For 6 crystals of three elements, the median optical transition energy and refractive index at 589 nm were calculated with r2SCAN (shifted to the PBE0 gap) using VASP 6.6.1, and the results are collected below.

| crystal | median optical transition energy (eV) | refractive index at 589 nm |
|---|---|---|
| GaCuSe2 (I-42d) | 6.305 | 3.11 |
| Al6As5N (P31m) | 5.947 | 2.89 |
| Al2AsN (Cm) | 6.606 | 2.71 |
| AlCuS2 (R3m) | 7.819 | 2.46 |
| W3MoO12 (I4mm) | 6.636 | 2.44 |
| Al6AsN5 (P31m) | 8.978 | 2.23 |

The median optical transition energy mostly falls as the refractive index at 589 nm rises. GaCuSe2 does not fit this tendency. Its refractive index at 589 nm is higher than that of Al6As5N (3.11 against 2.89), yet its median optical transition energy is higher (6.305 eV against 5.947 eV). The highest refractive index at 589 nm belongs to GaCuSe2, and the lowest to Al6AsN5.